### Results for crystals of four elements: effective electron mass, effective hole mass and mean nearest-neighbour distance

Below are 17 crystals of four elements with their effective electron mass, effective hole mass and mean nearest-neighbour distance, as calculated in GPAW with r2SCAN. Keep in mind that the mean atomic mass is worked out from the formula alone.

| crystal | structure | electron mass (mₑ) | mean atomic mass (u) | hole mass (mₑ) | mean nearest-neighbour distance (Å) |
|---|---|---|---|---|---|
| CsPbI2Cl | P4/mmm | 0.188 | 126 | 0.2 | 3.26 |
| ZnCd2HgTe4 | P3m1 | 0.069 | 125 | 0.2 | 2.76 |
| CdPbTeS | R3m | 0.195 | 120 | 0.5 | 2.91 |
| MgHgTeSe | Pmm2 | 0.108 | 108 | 0.2 | 2.68 |
| CdHgSeS | P3m1 | 0.043 | 106 | 0.1 | 2.60 |
| AlGaIn2Sb4 | I-42m | 0.039 | 102 | 0.1 | 2.71 |
| Tl2SnAs2S6 | P-3 | 0.406 | 79 | 1.9 | 2.46 |
| MgCu2GeSe4 | I-42m | 0.093 | 67 | 0.3 | 2.43 |
| CdAg2SiS4 | I-42m | 0.211 | 61 | 1.0 | 2.30 |
| Al2GaBAs4 | Pmm2 | 0.374 | 54 | 0.2 | 2.35 |
| AlGa3AsP3 | R3m | 0.355 | 50 | 0.2 | 2.38 |
| KAs4BrO6 | P6/mmm | 0.385 | 43 | 1.1 | 2.07 |
| AlGa2P2N | I-4m2 | 0.198 | 40 | 0.3 | 2.20 |
| AlB2SbP2 | P3m1 | 0.337 | 39 | 0.3 | 2.13 |
| LaYAl2O6 | R3 | 0.749 | 38 | 2.0 | 2.01 |
| Ca6Si2SO | C2/m | 0.267 | 34 | 0.3 | 2.55 |
| Na12Zn2SeS7 | P3m1 | 0.291 | 32 | 0.8 | 2.61 |

Of all crystals in the table, LaYAl2O6 has the largest effective electron mass (0.749 mₑ) and AlGaIn2Sb4 the smallest effective electron mass (0.039 mₑ). On the whole, the effective electron mass and the effective hole mass go up together: a larger effective electron mass tends to come with a larger effective hole mass. Al2GaBAs4 and CdPbTeS go the other way. Although the effective electron mass of Al2GaBAs4 (0.374 mₑ) is larger than that of CdPbTeS (0.195 mₑ), the effective hole mass of Al2GaBAs4 (0.2 mₑ) is smaller than that of CdPbTeS (0.5 mₑ). The same happens with AlGa3AsP3 and MgCu2GeSe4. Of the two, AlGa3AsP3 has the larger effective electron mass (0.355 mₑ vs. 0.093 mₑ), while its effective hole mass (0.2 mₑ) is smaller than that of MgCu2GeSe4 (0.3 mₑ).